This table covers 7 crystals with the rock-salt structure and gives lattice parameter a and shear modulus for each. The values come from RPBE calculations run in GPAW 26.7.0.

\begin{tabular}{lrr}
\hline
crystal & a (Å) & shear modulus (GPa) \\
\hline
ScN & 4.538 & 151.53 \\
InN & 4.733 & 89.98 \\
AlP & 5.104 & 51.23 \\
GaP & 5.212 & 29.87 \\
InAs & 5.795 & 24.84 \\
LaP & 6.102 & 42.87 \\
LaBi & 6.726 & 24.74 \\
\hline
\end{tabular}

Where the shear modulus is higher, the lattice parameter a is mostly smaller. LaP breaks the tendency. With 42.87 GPa, its shear modulus is higher than the 29.87 GPa of GaP. Its lattice parameter a of 6.102 Å is larger than the 5.212 Å of GaP. At the top for lattice parameter a stands LaBi, with 6.726 Å. At the bottom stands ScN, with 4.538 Å.